A comparison of gap between filled and empty levels and maximum atomic spin moment for gallium-doped crystals

For this report, the gap between filled and empty levels and maximum atomic spin moment of 13 gallium-doped crystals were calculated with HSE06 using VASP, and the results are collected in the following table. For the structures, I used geometries that had been relaxed earlier with PBE.

```
crystal     crystal structure                                                                defect  gap between filled and empty levels (eV)  max. spin moment of an atom (μB)
CdI2                        –                                     Ga-doped, sheet, cell of 36 atoms                                     0.807                              0.33
Mg3Te2Se               P6_3mc                                            Ga-doped, cell of 36 atoms                                     0.386                              0.25
Sn3Se4S2                    –                                     Ga-doped, sheet, cell of 27 atoms                                     0.091                              0.25
Si2GeO6                    C2                                            Ga-doped, cell of 36 atoms                                     0.350                              0.24
MgTe                 wurtzite                                            Ga-doped, cell of 36 atoms                                     0.265                              0.24
CuAgHgI4                 P222                                            Ga-doped, cell of 28 atoms                                     0.250                              0.23
Si2Ge3SnN8                 Pm                                            Ga-doped, cell of 28 atoms                                     0.000                              0.23
SnSiO4                 C222_1                                            Ga-doped, cell of 24 atoms                                     0.647                              0.22
SiGeO4                    I-4  Ga-doped, +2.25% biaxial strain in the (001) plane, cell of 24 atoms                                     0.000                              0.21
Pb3TeSe2                 C2/m                                            Ga-doped, cell of 30 atoms                                     0.230                              0.20
Si3Ge3N8                   R3                                            Ga-doped, cell of 28 atoms                                     0.000                              0.17
SiO2                    I-42d     Ga-doped, +1% biaxial strain in the (001) plane, cell of 24 atoms                                     0.000                              0.17
ZnCdTe2                 P-4m2                                            Ga-doped, cell of 32 atoms                                     0.000                              0.13
```

Crystals with a larger maximum atomic spin moment tend to have a larger gap between filled and empty levels as well, although this is a general tendency and not a strict rule. Not all crystals fit this pattern, as the case of Ga-doped Sn3Se4S2 and Ga-doped SnSiO4 shows: the maximum atomic spin moment of Ga-doped Sn3Se4S2 is larger (0.25 μB against 0.22 μB), while its gap between filled and empty levels is smaller (0.091 eV against 0.647 eV). The two ends of the range of maximum atomic spin moment are Ga-doped CdI2, with the largest maximum atomic spin moment of 0.33 μB, and Ga-doped ZnCdTe2, with the smallest maximum atomic spin moment of 0.13 μB.